# Net spin moment per atom, mean nearest-neighbour distance and density for a set of crystals that contain zirconium

The table lists the net spin moment per atom, mean nearest-neighbour distance and density of 6 crystals that contain zirconium, calculated with PBEsol in Quantum ESPRESSO. Of the listed quantities, the mean atomic mass is the one that does not depend on the calculations, since the formula determines it.

<table>
<tr><th>crystal</th><th>net moment per atom (μB)</th><th>mean nearest-neighbour distance (Å)</th><th>mean atomic mass (u)</th><th>density (g/cm³)</th></tr>
<tr><td>Zr2FePbO6 (P4/mmm)</td><td>0.400</td><td>2.2020</td><td>54.15</td><td>6.53</td></tr>
<tr><td>ZrHf3Mn8 (P3m1)</td><td>0.261</td><td>2.5374</td><td>88.85</td><td>10.86</td></tr>
<tr><td>ZrNiF6 (Fm-3m)</td><td>0.250</td><td>1.9825</td><td>32.99</td><td>3.47</td></tr>
<tr><td>ZrRuPb2O6 (Fm-3m)</td><td>0.200</td><td>2.1466</td><td>70.27</td><td>8.95</td></tr>
<tr><td>ZrTiV2O8 (P1)</td><td>0.167</td><td>1.8745</td><td>30.75</td><td>4.92</td></tr>
<tr><td>ZrTiNb2O8 (I4/mmm)</td><td>0.035</td><td>2.1320</td><td>37.74</td><td>6.23</td></tr>
</table>

Of the crystals in the table, ZrHf3Mn8 has the highest density (10.86 g/cm³) and ZrNiF6 has the lowest density (3.47 g/cm³). On the whole, the density and the mean atomic mass rise together: where the density is higher, the mean atomic mass is mostly higher too. The trend does not hold for ZrTiV2O8 and ZrNiF6. Although ZrTiV2O8 has the higher density, 4.92 g/cm³ compared with 3.47 g/cm³, its mean atomic mass of 30.75 u is lower than that of ZrNiF6, 32.99 u. For ZrNiF6 the lower density follows from the space its atoms occupy. Each atom has 15.808 Å³, while in ZrTiV2O8 each has 10.367 Å³, and this outweighs the heavier atoms of ZrNiF6.